We calculated the change in volume per atom, substitution energy and maximum gap near the Fermi level of 8 tellurium-doped crystals with r2SCAN, using VASP 6.6.1, and collected the results in this table.

```json
[
  {"crystal": "MgSe", "crystal structure": "wurtzite", "defect": "Te-doped, cell of 36 atoms", "change in volume (%)": 1.437, "substitution energy (eV)": 1.0, "max. gap near the Fermi level (eV)": 3.234},
  {"crystal": "CaCl2", "crystal structure": "Pnnm", "defect": "Te-doped, cell of 24 atoms", "change in volume (%)": 2.318, "substitution energy (eV)": 3.6, "max. gap near the Fermi level (eV)": 3.011},
  {"crystal": "CaSe", "crystal structure": "rock salt", "defect": "Te-doped, cell of 32 atoms", "change in volume (%)": 1.554, "substitution energy (eV)": 1.0, "max. gap near the Fermi level (eV)": 2.462},
  {"crystal": "SrTiO3", "crystal structure": "cubic perovskite", "defect": "Te-doped, cell of 35 atoms", "change in volume (%)": 3.772, "substitution energy (eV)": 8.9, "max. gap near the Fermi level (eV)": 1.492},
  {"crystal": "Mo3Se4", "crystal structure": "R-3", "defect": "Te-doped, cell of 28 atoms", "change in volume (%)": 0.749, "substitution energy (eV)": 0.5, "max. gap near the Fermi level (eV)": 1.222},
  {"crystal": "CaZn2P2", "crystal structure": "P-3m1", "defect": "Te-doped, cell of 30 atoms", "change in volume (%)": 3.498, "substitution energy (eV)": 1.1, "max. gap near the Fermi level (eV)": 1.098},
  {"crystal": "MgHgSe2", "crystal structure": "P6_3mc", "defect": "Te-doped, cell of 32 atoms", "change in volume (%)": 1.498, "substitution energy (eV)": 0.7, "max. gap near the Fermi level (eV)": 0.607},
  {"crystal": "Cu2ZnSnSe4", "crystal structure": "I-4", "defect": "Te-doped, cell of 32 atoms", "change in volume (%)": 1.083, "substitution energy (eV)": 2.5, "max. gap near the Fermi level (eV)": 0.247}
]
```

On the whole, a higher substitution energy goes along with a larger change in volume per atom in this table. Te-doped Cu2ZnSnSe4 doesn't follow this tendency: its substitution energy is higher than that of Te-doped CaSe (2.5 eV against 1.0 eV), yet its change in volume per atom is smaller (1.083 % against 1.554 %). Among these, Te-doped SrTiO3 has the largest change in volume per atom (3.772 %) and Te-doped Mo3Se4 has the smallest change in volume per atom (0.749 %). The 5 crystals that contain selenium have a mean change in volume per atom of 1.264 %, the others one of 3.196 %. Each defect is neutral, and its energy assumes atoms are exchanged with the pure elements.